This table contains calculated values of change in volume per atom and distance to the site's neighbours for 14 sulfur-doped crystals that contain nitrogen. All calculations were done in SevenNet using SevenNet-0.

| crystal | crystal structure | defect | change in volume (%) | mean distance to neighbours (Å) |
|---|---|---|---|---|
| AlIn5N6 | P3m1 | S-doped, cell of 36 atoms | 2.8 | 2.53 |
| ScInN2 | P2/m | S-doped, cell of 24 atoms | 5.5 | 2.53 |
| Sc4In3N7 | C2/m | S-doped, cell of 28 atoms | 4.2 | 2.53 |
| InN | wurtzite | S-doped, cell of 36 atoms | 2.8 | 2.52 |
| ZnSnN2 | R3m | S-doped, cell of 28 atoms | 4.0 | 2.45 |
| ZrHfTiN3 | Imm2 | S-doped, cell of 30 atoms | 2.5 | 2.43 |
| Ge3Sn3N8 | R3 | S-doped, cell of 28 atoms | 3.8 | 2.41 |
| TiTaCN | R3m | S-doped, cell of 28 atoms | 2.5 | 2.41 |
| Sc3AlN4 | Pmmm | S-doped, +0.75% biaxial strain in the (100) plane, cell of 32 atoms | 2.1 | 2.38 |
| MgTiN2 | Pnma | S-doped, cell of 32 atoms | 3.0 | 2.32 |
| Al2InN3 | Cmc2_1 | S-doped, cell of 36 atoms | 3.5 | 2.26 |
| Si2GeN4 | P2_1/m | S-doped, cell of 28 atoms | 4.3 | 2.17 |
| Si5GeN8 | Pm | S-doped, cell of 28 atoms | 4.1 | 2.14 |
| Al5BP2N4 | P3m1 | S-doped, cell of 48 atoms | −0.3 | 2.01 |

No clear relation between the distance to the site's neighbours and the change in volume per atom can be seen in this table. Although S-doped ScInN2 and S-doped InN are close in distance to the site's neighbours, at 2.53 Å and 2.52 Å, their change in volume per atom values of 5.5 % and 2.8 % are clearly different.